# Crystals of space group P2_1 that contain nitrogen: calculated formation energy and band gap

The table lists the formation energy and band gap of 8 crystals of space group P2_1 that contain nitrogen, calculated with PBEsol in Quantum ESPRESSO 7.5. The mean atomic mass is given by the composition and needs no calculation.

| crystal | formation energy (eV/atom) | mean atomic mass (u) | band gap (eV) |
|---|---|---|---|
| SiGeN2O | -1.207 | 29 | 3.806 |
| Zn3WN4 | -0.176 | 55 | 0.650 |
| GaFe2N | -0.024 | 49 | 0.000 |
| Zn2SiGeN4 | -0.622 | 36 | 2.679 |
| YAlInN3 | -1.037 | 45 | 2.016 |
| Mg2SiGeN4 | -1.002 | 26 | 3.427 |
| Mg2SiSnN4 | -0.859 | 31 | 2.277 |
| Cd2SiGeN4 | -0.387 | 48 | 1.360 |

- Among these crystals, the band gap is largest for SiGeN2O (3.806 eV) and smallest for GaFe2N (0.000 eV).
- As a tendency, the band gap and the mean atomic mass move in opposite directions.
- Compared with Mg2SiGeN4, SiGeN2O goes against the tendency. Its band gap is larger (3.806 eV against 3.427 eV), but its mean atomic mass is higher (29 u against 26 u).
- Averaged over the 5 crystals that contain silicon, the band gap is 2.710 eV. The remaining crystals average 0.889 eV.

Measured band gaps are usually larger than those calculated with PBEsol.